Calculated values, PET-OMAD-S in UPET: formation energy and mean nearest-neighbour distance for 14 crystals that contain tin, one row per crystal. I took the mean atomic mass from the formula, not from the calculations.

\begin{tabular}{lrrr}
\hline
crystal & mean atomic mass (u) & formation energy (eV/atom) & mean nearest-neighbour distance (Å) \\
\hline
MgSnSeS (P4/mmm) & 63.51 & -0.8122 & 2.78 \\
Ba3Sn2 (P4\_32\_12) & 129.88 & -0.6796 & 3.29 \\
ZnCuAgSnS4 (I-4) & 60.47 & -0.4334 & 2.32 \\
AuPtSn2 (P-3m1) & 157.37 & -0.3973 & 2.74 \\
GeSn3Se4 (P4/mmm) & 93.08 & -0.3759 & 2.87 \\
GeSn3Te4 (R3m) & 117.39 & -0.2330 & 2.96 \\
SiGe3Sn2N8 (Pm) & 42.53 & -0.1923 & 1.84 \\
HfSnTe4 (I-4) & 134.60 & -0.1898 & 2.74 \\
GeSnTe2 (P4/mmm) & 111.63 & -0.1702 & 3.05 \\
AlCu6Sn (Pmm2) & 65.87 & -0.1007 & 2.56 \\
Ag3Sn (Pmmn) & 110.58 & -0.0470 & 2.91 \\
Mo6SnAs (Pm-3) & 96.17 & -0.0196 & 2.53 \\
AgSn4 (Ccce) & 116.54 & -0.0059 & 2.85 \\
SiSn (R3m) & 73.40 & 0.1406 & 2.59 \\
\hline
\end{tabular}

Of all rows, SiSn shows the highest formation energy, at 0.1406 eV/atom. The lowest formation energy belongs to MgSnSeS, at −0.8122 eV/atom. There is no clear trend linking the formation energy to the mean nearest-neighbour distance across these rows. SiGe3Sn2N8 and HfSnTe4 have nearly the same formation energy (−0.1923 eV/atom and −0.1898 eV/atom), but clearly different mean nearest-neighbour distances (1.84 Å and 2.74 Å).